## Computed effective hole mass and density of selected crystals of four elements

The effective hole mass and density shown for the following 10 crystals of four elements were obtained by calculation, with r2SCAN+D3(BJ) as the method and VASP 6.6.1 as the code.

```
crystal      structure  hole mass (mₑ)  density (g/cm³)
W4TeSe3S4           Pm            0.79             8.57
HfPt3Se5S3          Pm            2.29             8.07
BiSbTe2Se          R3m            0.14             6.94
AgBiPCl            R3m            0.52             6.81
Mo4TeSe4S3        P3m1            1.14             6.39
Mo2TeSeS2         P3m1            0.99             6.33
Ga4TeSeS2           Cm            0.42             4.67
ZrHfTiS6            R3            0.69             4.42
Al4In3As3P4        R3m            0.28             4.07
AlGa2BN4          Pmm2            1.48             4.04
```

Of all entries, BiSbTe2Se shows the smallest effective hole mass, 0.14 mₑ, while HfPt3Se5S3 shows the largest, 2.29 mₑ. In this table, the effective hole mass and the density show no clear relation to each other.